### Crystals that contain palladium: calculated degree of spin polarisation near the Fermi level, maximum atomic spin moment and mean nearest-neighbour distance

The table below summarises the degree of spin polarisation near the Fermi level, maximum atomic spin moment and mean nearest-neighbour distance of 14 crystals that contain palladium. All values were obtained from PBE calculations performed in VASP.

```json
[
  {"crystal": "MnPd2Sb", "structure": "Heusler", "degree of spin polarisation (%)": 17.6, "max. spin moment of an atom (μB)": 3.989, "mean nearest-neighbour distance (Å)": 2.80},
  {"crystal": "Fe2Ag3Pd3", "structure": "P4mm", "degree of spin polarisation (%)": 72.0, "max. spin moment of an atom (μB)": 3.211, "mean nearest-neighbour distance (Å)": 2.74},
  {"crystal": "ScFePd", "structure": "Imma", "degree of spin polarisation (%)": 42.5, "max. spin moment of an atom (μB)": 2.420, "mean nearest-neighbour distance (Å)": 2.65},
  {"crystal": "Co2PdPt", "structure": "Pmmm", "degree of spin polarisation (%)": 70.8, "max. spin moment of an atom (μB)": 1.914, "mean nearest-neighbour distance (Å)": 2.65},
  {"crystal": "FeCoPd2", "structure": "Pmm2", "degree of spin polarisation (%)": 68.5, "max. spin moment of an atom (μB)": 2.970, "mean nearest-neighbour distance (Å)": 2.63},
  {"crystal": "Ni3Pd5", "structure": "Cmm2", "degree of spin polarisation (%)": 76.5, "max. spin moment of an atom (μB)": 0.902, "mean nearest-neighbour distance (Å)": 2.62},
  {"crystal": "MnFe2CoPd2", "structure": "P2/m", "degree of spin polarisation (%)": 64.2, "max. spin moment of an atom (μB)": 3.568, "mean nearest-neighbour distance (Å)": 2.52},
  {"crystal": "Ni2Pd", "structure": "P-3m1", "degree of spin polarisation (%)": 77.2, "max. spin moment of an atom (μB)": 0.745, "mean nearest-neighbour distance (Å)": 2.51},
  {"crystal": "CoNiPd", "structure": "I4mm", "degree of spin polarisation (%)": 69.1, "max. spin moment of an atom (μB)": 1.855, "mean nearest-neighbour distance (Å)": 2.51},
  {"crystal": "Ni5Pd", "structure": "C2/m", "degree of spin polarisation (%)": 80.6, "max. spin moment of an atom (μB)": 0.699, "mean nearest-neighbour distance (Å)": 2.49},
  {"crystal": "Co2Ni4Pd", "structure": "R-3m", "degree of spin polarisation (%)": 74.8, "max. spin moment of an atom (μB)": 1.800, "mean nearest-neighbour distance (Å)": 2.48},
  {"crystal": "Fe5Co4Pd", "structure": "P4/mmm", "degree of spin polarisation (%)": 58.2, "max. spin moment of an atom (μB)": 2.891, "mean nearest-neighbour distance (Å)": 2.48},
  {"crystal": "Co4Pd", "structure": "Cmcm", "degree of spin polarisation (%)": 66.5, "max. spin moment of an atom (μB)": 1.788, "mean nearest-neighbour distance (Å)": 2.45},
  {"crystal": "PdRuSi", "structure": "P-62m", "degree of spin polarisation (%)": 9.6, "max. spin moment of an atom (μB)": 0.265, "mean nearest-neighbour distance (Å)": 2.43}
]
```

In broad terms, the maximum atomic spin moment tends to be larger where the mean nearest-neighbour distance is larger. Comparing Ni3Pd5 with Fe5Co4Pd illustrates a departure from the trend. With a mean nearest-neighbour distance of 2.62 Å against 2.48 Å, Ni3Pd5 might be expected to follow the pattern, yet its maximum atomic spin moment of 0.902 μB is smaller than the 2.891 μB found for Fe5Co4Pd. The mean nearest-neighbour distance is largest for MnPd2Sb, at 2.80 Å, and smallest for PdRuSi, at 2.43 Å. Despite an almost identical mean nearest-neighbour distance, at 2.63 Å for FeCoPd2 and 2.62 Å for Ni3Pd5, the two crystals differ markedly in maximum atomic spin moment: 2.970 μB against 0.902 μB.